## Crystals of space group P6_3/mmc: band gaps

We calculated band gaps for 10 crystals of space group P6_3/mmc. The runs used LDA (VWN) in FLEUR MaX-R8.1. Results are in the table. All geometries come from a prior relaxation with rev-vdW-DF2. The mean atomic mass is not a calculated result. It follows from the formula.

```
crystal  band gap (eV)  mean atomic mass (u)
BN                 3.4                  12.4
SiC                0.7                  20.0
AlN                1.8                  20.5
BP                 0.0                  20.9
GaN                1.3                  41.9
SnC                0.0                  65.4
WO2                1.0                  71.9
VTe2               0.0                 102.0
MnTe2              0.0                 103.4
W2SbP2             0.0                 110.3
```

Sorting by mean atomic mass roughly reverses the order by band gap. A higher mean atomic mass mostly means a smaller band gap. Compare WO2 and BP. Mean atomic mass: 71.9 u and 20.9 u. Band gap: 1.0 eV and 0.0 eV. So WO2 has the higher mean atomic mass but the larger band gap. Mean band gap: 2.2 eV for the 3 crystals that contain nitrogen, 0.2 eV for the rest.

LDA (VWN) usually gives band gaps below the measured values.